### Table of Young's modulus, bulk modulus and maximum zone-centre phonon frequency without LO shift, crystals of space group Imm2

For 12 crystals of space group Imm2, the Young's modulus, bulk modulus and maximum zone-centre phonon frequency without LO shift were calculated with MACE-MPA-0 using MACE. The results are collected in the following table.

```json
[
  {"crystal": "HfNb2VSi8", "Young's modulus (GPa)": 211.7, "bulk modulus (GPa)": 159, "max. phonon at Γ, no LO shift (cm⁻¹)": 420.4},
  {"crystal": "In5As4P", "Young's modulus (GPa)": 58.9, "bulk modulus (GPa)": 56, "max. phonon at Γ, no LO shift (cm⁻¹)": 302.9},
  {"crystal": "In3SbPN", "Young's modulus (GPa)": 54.6, "bulk modulus (GPa)": 66, "max. phonon at Γ, no LO shift (cm⁻¹)": 383.2},
  {"crystal": "Ga3BiAsP", "Young's modulus (GPa)": 67.0, "bulk modulus (GPa)": 56, "max. phonon at Γ, no LO shift (cm⁻¹)": 322.3},
  {"crystal": "Al3BiAsP", "Young's modulus (GPa)": 70.0, "bulk modulus (GPa)": 66, "max. phonon at Γ, no LO shift (cm⁻¹)": 384.0},
  {"crystal": "HfTa2V2C5", "Young's modulus (GPa)": 474.7, "bulk modulus (GPa)": 309, "max. phonon at Γ, no LO shift (cm⁻¹)": 688.5},
  {"crystal": "ZrHfNb2Si8", "Young's modulus (GPa)": 239.4, "bulk modulus (GPa)": 158, "max. phonon at Γ, no LO shift (cm⁻¹)": 396.8},
  {"crystal": "Si5Ge4C", "Young's modulus (GPa)": 90.2, "bulk modulus (GPa)": 71, "max. phonon at Γ, no LO shift (cm⁻¹)": 517.7},
  {"crystal": "AlB4AsP4", "Young's modulus (GPa)": 157.8, "bulk modulus (GPa)": 114, "max. phonon at Γ, no LO shift (cm⁻¹)": 510.5},
  {"crystal": "MgZn2Hg2S5", "Young's modulus (GPa)": 56.9, "bulk modulus (GPa)": 57, "max. phonon at Γ, no LO shift (cm⁻¹)": 337.6},
  {"crystal": "Ge9Sn", "Young's modulus (GPa)": 90.8, "bulk modulus (GPa)": 67, "max. phonon at Γ, no LO shift (cm⁻¹)": 261.6},
  {"crystal": "In3SbP2", "Young's modulus (GPa)": 59.3, "bulk modulus (GPa)": 56, "max. phonon at Γ, no LO shift (cm⁻¹)": 309.1}
]
```

HfTa2V2C5 shows the highest maximum zone-centre phonon frequency without LO shift, 688.5 cm⁻¹, whereas Ge9Sn shows the lowest, 261.6 cm⁻¹. A higher maximum zone-centre phonon frequency without LO shift generally goes together with a higher bulk modulus in this table. Comparing Ga3BiAsP with Ge9Sn gives a counterexample. The maximum zone-centre phonon frequency without LO shift is higher for Ga3BiAsP (322.3 cm⁻¹ against 261.6 cm⁻¹), while the bulk modulus is lower (56 GPa against 67 GPa). The same departure is seen for Si5Ge4C relative to HfNb2VSi8. Although Si5Ge4C has the higher maximum zone-centre phonon frequency without LO shift (517.7 cm⁻¹ against 420.4 cm⁻¹ for HfNb2VSi8), its bulk modulus, 71 GPa, is lower than that of HfNb2VSi8, which is 159 GPa.